### Sheets that contain selenium: electron affinity and minimum direct gap

Each of the 8 sheets that contain selenium in the table was calculated with LDA in PySCF, and the table gives the resulting electron affinity and minimum direct gap. Before these calculations, all structures were relaxed with PBE+D3(BJ).

```json
[
  {"crystal": "As2Se3", "form": "2 layers", "electron affinity (eV)": 4.47, "minimum direct gap (eV)": 0.75},
  {"crystal": "PtSe2", "form": "2 layers", "electron affinity (eV)": 4.60, "minimum direct gap (eV)": 0.79},
  {"crystal": "BiSbTe2Se", "form": "parallel, Te over Te", "electron affinity (eV)": 4.67, "minimum direct gap (eV)": 0.74},
  {"crystal": "WMoSe4", "form": "single layer", "electron affinity (eV)": 3.73, "minimum direct gap (eV)": 1.54},
  {"crystal": "ZnPbSe2", "form": "single layer", "electron affinity (eV)": 4.78, "minimum direct gap (eV)": 1.51},
  {"crystal": "BiSbSe3", "form": "3 layers", "electron affinity (eV)": 5.25, "minimum direct gap (eV)": 0.25},
  {"crystal": "MoSe2", "form": "parallel, Se over Se", "electron affinity (eV)": 3.98, "minimum direct gap (eV)": 1.57},
  {"crystal": "BiSbTeSe2", "form": "2 layers", "electron affinity (eV)": 4.97, "minimum direct gap (eV)": 0.54}
]
```

Among these crystals, MoSe2 has the largest minimum direct gap, 1.57 eV, and BiSbSe3 has the smallest, 0.25 eV. There is a general tendency for a larger minimum direct gap to go with a smaller electron affinity. The tendency does not hold for ZnPbSe2 and As2Se3. Although the minimum direct gap of ZnPbSe2 is larger (1.51 eV compared with 0.75 eV), its electron affinity of 4.78 eV is larger than the 4.47 eV of As2Se3. WMoSe4 and ZnPbSe2 have nearly the same minimum direct gap (1.54 eV and 1.51 eV), yet their electron affinities differ clearly: 3.73 eV and 4.78 eV. The mean minimum direct gap is 0.51 eV for the 3 crystals that contain antimony and 1.23 eV for all other entries.